The table lists the surface energy, band gap, mean nearest-neighbour distance and electron affinity of 7 films with (0001) faces. All values were calculated with PBEsol in VASP.

| crystal | crystal structure | film | surface energy (J/m²) | band gap (eV) | mean nearest-neighbour distance (Å) | electron affinity (eV) |
|---|---|---|---|---|---|---|
| Sn3N4(0001) | P6_3/m | 6.9 Å | 1.4 | 0.21 | 2.062 | 5.07 |
| InAu3O2(0001) | R-3m | 6.8 Å | 0.1 | 0.48 | 2.070 | 4.30 |
| Lu2O3(0001) | P-3m1 | 5.7 Å | 0.9 | 3.27 | 2.228 | 3.17 |
| Al2O3(0001) | P3_121 | 8.3 Å | 1.5 | 3.49 | 1.710 | 3.51 |
| MgTiO3(0001) | R-3 | 9.2 Å | 1.1 | 3.63 | 1.888 | 2.34 |
| Sc2O3(0001) | P-3m1 | 16.7 Å | 0.6 | 3.67 | 2.102 | 3.26 |
| Y2O3(0001) | P-3m1 | 17.3 Å | 0.9 | 4.24 | 2.260 | 2.13 |

The electron affinity mostly runs against the band gap. A larger band gap usually comes with a smaller electron affinity. Not every crystal fits. Al2O3(0001) has the larger band gap (3.49 eV, against 3.27 eV for Lu2O3(0001)) but the larger electron affinity (3.51 eV, against 3.17 eV). The band gap ranges from 0.21 eV for Sn3N4(0001) to 4.24 eV for Y2O3(0001).